### Maximum zone-centre phonon frequency without LO shift, transverse speed of sound, elastic constant C33 and elastic constant C12 across crystals of space group P-4m2

The table lists the maximum zone-centre phonon frequency without LO shift, transverse speed of sound, elastic constant C33 and elastic constant C12 of 11 crystals of space group P-4m2, calculated with PET-OMAD-S in UPET 0.3.1.

| crystal | max. phonon at Γ, no LO shift (cm⁻¹) | transverse speed of sound (km/s) | C33 (GPa) | C12 (GPa) |
|---|---|---|---|---|
| TaNbC2 | 718.2 | 2.7 | 280.1 | 157 |
| Pt2BrN | 716.9 | 1.5 | 237.5 | 60 |
| LuZnAlC2 | 638.9 | 3.2 | 336.5 | 76 |
| BeHgS2 | 530.6 | 2.3 | 114.2 | 37 |
| Si7Ge8Sn | 396.0 | 3.1 | 111.6 | 30 |
| SiGe2Pb | 345.8 | 2.0 | 79.6 | 36 |
| MgCdTe2 | 251.6 | 1.5 | 45.8 | 24 |
| Hg4Se3S | 226.1 | 1.3 | 60.5 | 32 |
| In3AgAs2Se2 | 219.2 | 1.8 | 66.9 | 29 |
| HgCdSe2 | 179.7 | 1.5 | 60.7 | 32 |
| ZnCd2HgTe4 | 177.0 | 1.5 | 54.8 | 24 |

A higher elastic constant C33 usually goes with a higher elastic constant C12 in this set. In3AgAs2Se2 and Hg4Se3S go the other way. In3AgAs2Se2 has the higher elastic constant C33, 66.9 GPa against 60.5 GPa, and still its elastic constant C12 is lower, 29 GPa against 32 GPa. The 3 crystals that contain cadmium have a mean elastic constant C33 of 53.8 GPa, the others 160.9 GPa. LuZnAlC2 tops the table in elastic constant C33 with 336.5 GPa. MgCdTe2 sits at the bottom with 45.8 GPa. Some of these crystals exist only on paper, and calculations of this kind do not show whether all of them can be made.